Calculated values of electron affinity and surface energy across films with (001) faces

Using VASP at the PBE level, we calculated the electron affinity and surface energy of 11 films with (001) faces. The results are tabulated below.

| crystal | crystal structure | film | electron affinity (eV) | surface energy (J/m²) |
|---|---|---|---|---|
| HfTiO4(001) | C2/m | 13.0 Å | 5.4 | 1.1 |
| ZrO2(001) | I4_1/amd | 13.5 Å | 2.8 | 1.1 |
| ZnSnO3(001) | C2/m | 15.3 Å | 6.1 | 0.8 |
| TaAlO4(001) | C2/m | 12.4 Å | 3.0 | 0.7 |
| NaGdO2(001) | I4_1/amd | 8.0 Å | 1.5 | 0.6 |
| NaTmO2(001) | I4_1/amd | 10.3 Å | 3.6 | 0.6 |
| SnSiO4(001) | P2_1 | 9.4 Å | 5.7 | 0.3 |
| Na3AsS4(001) | P-42_1c | 10.8 Å | 4.1 | 0.2 |
| KSbS2(001) | C2/c | 11.9 Å | 3.3 | 0.1 |
| KSbSe2(001) | P2/c | 6.3 Å | 3.8 | 0.1 |
| CsCl(001) | rock salt | 3.5 Å | 1.3 | 0.1 |

There is no obvious connection between the electron affinity and the surface energy of these crystals. The mean surface energy is 0.7 J/m² among the 7 crystals that contain oxygen and 0.1 J/m² among the rest.